Calculated minimum direct gap, density and lattice parameter b (method optB88-vdW, code CP2K 2026.2) are tabulated for 6 crystals of space group C2/c that contain oxygen. Unlike the other columns, the mean atomic mass does not come from the calculations but from the formula.

| crystal | mean atomic mass (u) | minimum direct gap (eV) | density (g/cm³) | b (Å) |
|---|---|---|---|---|
| Ta2O5 | 63.1 | 3.42 | 8.79 | 4.855 |
| SnO2 | 50.2 | 0.97 | 5.00 | 5.612 |
| Nb2O5 | 38.0 | 2.68 | 5.14 | 4.919 |
| GeO2 | 34.9 | 3.44 | 3.87 | 4.864 |
| V2O5 | 26.0 | 1.44 | 4.16 | 4.682 |
| CO2 | 14.7 | 6.84 | 3.11 | 3.897 |

The largest lattice parameter b belongs to SnO2 and the smallest lattice parameter b to CO2. A larger lattice parameter b mostly goes with a higher mean atomic mass.

Nb2O5 and Ta2O5 do not follow this: Nb2O5 has the larger lattice parameter b (4.919 Å against 4.855 Å), but its mean atomic mass is lower (38.0 u against 63.1 u). Replacing one element by the next one down its group does not shift the lattice parameter b consistently: V2O5 4.682 Å, Nb2O5 4.919 Å, Ta2O5 4.855 Å.